The table below gives the calculated elastic constant C33, density of states near the Fermi level and band gap of 6 crystals of four elements, obtained with PBE in GPAW 26.7.0.

```
crystal             C33 (GPa)  DOS within 0.2 eV of the Fermi level (states/eV per atom)  band gap (eV)
SrAlCdSi2 (P3m1)         81.7                                                      0.407            0.0
ZrZnAgC2 (I-4m2)        151.9                                                      0.436            0.0
BaCuRuAs2 (I-4m2)        81.7                                                      0.737            0.0
LiZnFe2As2 (P4mm)       180.6                                                      0.577            0.0
Na4Mg2CS2 (P4/mmm)       40.0                                                      0.395            0.0
KIn2AgSe2 (P-3m1)        54.9                                                      0.241            0.0
```

On the whole, the density of states near the Fermi level is higher where the elastic constant C33 is higher. Compare ZrZnAgC2 and BaCuRuAs2: 151.9 GPa against 81.7 GPa for the elastic constant C33, but 0.436 states/eV per atom against 0.737 states/eV per atom for the density of states near the Fermi level, so the density of states near the Fermi level of ZrZnAgC2 is lower despite its higher elastic constant C33. The highest elastic constant C33 belongs to LiZnFe2As2 (180.6 GPa), the lowest elastic constant C33 to Na4Mg2CS2 (40.0 GPa).